The following table gives 14 crystals that contain aluminium together with their transverse speed of sound, elastic constant C12 and effective electron mass, as obtained from r2SCAN calculations run in VASP.

```json
[
  {"crystal": "InAlN2", "structure": "P3m1", "transverse speed of sound (km/s)": 3.88, "C12 (GPa)": 111.5, "electron mass (mₑ)": 0.17},
  {"crystal": "InAlSb2", "structure": "I-42d", "transverse speed of sound (km/s)": 2.34, "C12 (GPa)": 37.6, "electron mass (mₑ)": 0.06},
  {"crystal": "AlCd2AgSe4", "structure": "I-42m", "transverse speed of sound (km/s)": 1.78, "C12 (GPa)": 48.4, "electron mass (mₑ)": 0.13},
  {"crystal": "Al4SeCN2", "structure": "I-42m", "transverse speed of sound (km/s)": 5.17, "C12 (GPa)": 106.7, "electron mass (mₑ)": 0.24},
  {"crystal": "Al3SbAsP", "structure": "P3m1", "transverse speed of sound (km/s)": 3.43, "C12 (GPa)": 42.0, "electron mass (mₑ)": 0.34},
  {"crystal": "Al4Bi2SbAs", "structure": "P-42m", "transverse speed of sound (km/s)": 2.47, "C12 (GPa)": 39.7, "electron mass (mₑ)": 0.06},
  {"crystal": "Al4SbAs2P", "structure": "P-42m", "transverse speed of sound (km/s)": 3.45, "C12 (GPa)": 53.3, "electron mass (mₑ)": 0.22},
  {"crystal": "AlBAsN", "structure": "P3m1", "transverse speed of sound (km/s)": 5.17, "C12 (GPa)": 76.2, "electron mass (mₑ)": 0.26},
  {"crystal": "InAlSb2", "structure": "P-4m2", "transverse speed of sound (km/s)": 2.34, "C12 (GPa)": 21.7, "electron mass (mₑ)": 0.06},
  {"crystal": "AlB2PN2", "structure": "P3m1", "transverse speed of sound (km/s)": 6.62, "C12 (GPa)": 171.8, "electron mass (mₑ)": 0.40},
  {"crystal": "SrAlSnH", "structure": "P3m1", "transverse speed of sound (km/s)": 2.82, "C12 (GPa)": 31.3, "electron mass (mₑ)": 0.28},
  {"crystal": "Sc2AlN3", "structure": "P-3m1", "transverse speed of sound (km/s)": 6.13, "C12 (GPa)": 129.3, "electron mass (mₑ)": 0.33},
  {"crystal": "AlGaInAs3", "structure": "P3m1", "transverse speed of sound (km/s)": 2.81, "C12 (GPa)": 40.5, "electron mass (mₑ)": 0.06},
  {"crystal": "AlIn5N6", "structure": "P31m", "transverse speed of sound (km/s)": 3.19, "C12 (GPa)": 114.0, "electron mass (mₑ)": 0.08}
]
```

If you sort the table by transverse speed of sound, you will find that a higher transverse speed of sound generally means a higher elastic constant C12. Not every pair follows this pattern. Compare SrAlSnH and AlCd2AgSe4: SrAlSnH has the higher transverse speed of sound, 2.82 km/s to 1.78 km/s, and still its elastic constant C12, 31.3 GPa, is lower than the 48.4 GPa of AlCd2AgSe4. Of all the crystals in the table, AlB2PN2 has the highest transverse speed of sound, at 6.62 km/s, and AlCd2AgSe4 the lowest transverse speed of sound, at 1.78 km/s. Taking the mean transverse speed of sound of the 6 crystals that contain nitrogen gives 5.03 km/s, and the same mean for all the others gives 2.68 km/s.